Below are the minimum direct gap and effective electron mass for 9 crystals that contain oxygen. I computed every value with LDA in VASP 6.6.1.

```
crystal    structure  minimum direct gap (eV)  electron mass (mₑ)
YBiTeO2         I4mm                      1.5               0.186
HfSnPb2O6     P4/mmm                      2.4               0.270
Sr2ZrPbO6      Fm-3m                      2.8               0.382
NaZnCO3F       P-6m2                      2.1               0.426
Zr2SiGeO8       C2/m                      1.3               0.452
GaNO4         P3_121                      4.4               0.526
TaGaO4            P1                      4.0               0.727
LaYTa2O8          P2                      4.1               1.624
CaLa2HfO6     P2_1/c                      4.4               1.740
```

Crystals with a larger effective electron mass mostly have a larger minimum direct gap as well, though not in every case. One exception is Zr2SiGeO8: its effective electron mass is larger than that of HfSnPb2O6 (0.452 mₑ against 0.270 mₑ), yet its minimum direct gap is smaller (1.3 eV against 2.4 eV).